This table gives 11 films that contain magnesium and their density of states near the Fermi level, work function and surface energy. All values come from r2SCAN calculations run in VASP.

\begin{tabular}{lrrrrr}
\hline
crystal & crystal structure & film & DOS within 0.2 eV of the Fermi level (states/eV per atom) & work function (eV) & surface energy (J/m²) \\
\hline
Mg2Sc6O(111) & Fm-3m & 5.2 Å & 1.623 & 3.943 & 1.314 \\
MgSc(110) & CsCl type & 12.6 Å & 1.252 & 3.878 & 1.176 \\
MgPd2Pt5(100) & I4/mmm & 7.8 Å & 1.087 & 5.055 & 1.975 \\
YMgAg(10-10) & P-62m & 13.1 Å & 0.873 & 3.207 & 1.236 \\
Mg4Ni3(110) & C2/m & 11.4 Å & 0.621 & 3.620 & 1.168 \\
MgAg3(111) & Cu3Au type & 7.1 Å & 0.448 & 4.256 & 0.928 \\
CaMg2(10-10) & P6\_3/mmc & 5.4 Å & 0.763 & 2.976 & 0.689 \\
MgZr(11-20) & R-3m & 7.6 Å & 1.018 & 3.448 & 1.431 \\
Mg3Sn(0001) & P6\_3/mmc & 10.3 Å & 0.364 & 3.672 & 0.520 \\
Mg2Pb(10-10) & CdI2 type & 8.8 Å & 0.414 & 3.746 & 0.574 \\
Mg2TaPt3(110) & P4/mmm & 8.1 Å & 0.551 & 4.481 & 1.907 \\
\hline
\end{tabular}

The density of states near the Fermi level and the surface energy tend to rise together. A higher density of states near the Fermi level usually goes with a higher surface energy. Compare MgSc(110) and Mg2TaPt3(110). The density of states near the Fermi level is 1.252 states/eV per atom for MgSc(110) and 0.551 states/eV per atom for Mg2TaPt3(110). The surface energy is 1.176 J/m² for MgSc(110) and 1.907 J/m² for Mg2TaPt3(110). So MgSc(110) has the higher density of states near the Fermi level but the lower surface energy. The density of states near the Fermi level ranges from 0.364 states/eV per atom for Mg3Sn(0001) to 1.623 states/eV per atom for Mg2Sc6O(111).